**Crystals of space group R-3c: volume per atom and density**

The table below lists the volume per atom and density of 10 crystals of space group R-3c. All values were calculated with PBEsol in VASP.

| crystal | volume per atom (Å³) | density (g/cm³) |
|---|---|---|
| Al2S3 | 17.1 | 2.9 |
| ZnCS3 | 16.7 | 3.4 |
| Al5Co | 14.3 | 3.7 |
| Al2O3 | 8.6 | 4.0 |
| ZnGeO3 | 11.0 | 5.6 |
| Fe2O3 | 8.5 | 6.3 |
| LaWP3 | 20.0 | 6.9 |
| NiSbO3 | 10.5 | 7.2 |
| HfZnO3 | 11.7 | 8.3 |
| Ni2CuSn3 | 17.2 | 8.6 |

No crystal here exceeds Ni2CuSn3 in density, which reaches 8.6 g/cm³, and none falls below Al2S3, which comes to 2.9 g/cm³. Between the density and the volume per atom, no consistent trend can be seen here. In these units the relation is simple. The density in g/cm³ equals 1.6605 times the mean atomic mass in u divided by the volume per atom in Å³.